## Calculated density of states near the Fermi level and maximum zone-centre phonon frequency without LO shift of crystals that contain platinum

This table shows the density of states near the Fermi level and maximum zone-centre phonon frequency without LO shift of 18 crystals that contain platinum. None of the values is measured: all were calculated in the unnamed plane-wave code with PBE+D3(BJ).

| crystal | structure | DOS within 0.2 eV of the Fermi level (states/eV per atom) | max. phonon at Γ, no LO shift (cm⁻¹) |
|---|---|---|---|
| PtPbS4 | P-3m1 | 0.17 | 308.7 |
| TiPtS4 | P-3m1 | 0.20 | 361.4 |
| PtSe2 | CdI2 type | 0.23 | 216.4 |
| HfPt2Te6 | C2/m | 0.31 | 174.8 |
| PtP2 | P-3m1 | 0.35 | 317.6 |
| PtAs2 | P-3m1 | 0.41 | 182.0 |
| PtTe2 | CdI2 type | 0.42 | 169.7 |
| PtSnTe4 | C2/m | 0.43 | 162.5 |
| PtSnTe4 | P3m1 | 0.44 | 174.4 |
| PtSn2 | P-3m1 | 0.45 | 164.0 |
| PtPb2 | P-3m1 | 0.46 | 115.8 |
| PtSb2 | P-3m1 | 0.51 | 153.3 |
| PtReS4 | P2/m | 0.53 | 377.0 |
| PtMoS4 | P2/m | 0.55 | 351.6 |
| PtSeS | P-6m2 | 0.58 | 294.5 |
| TaPtS4 | P2/m | 0.58 | 346.0 |
| NbPtSe4 | P2/m | 0.61 | 241.0 |
| NbPtS4 | P2/m | 0.61 | 335.8 |

The series PtP2 0.35 states/eV per atom, PtAs2 0.41 states/eV per atom, PtSb2 0.51 states/eV per atom differs in a single element, taken further down the same group each time. Along it the density of states near the Fermi level grows at every step. For these crystals the density of states near the Fermi level does not follow the maximum zone-centre phonon frequency without LO shift in any clear way.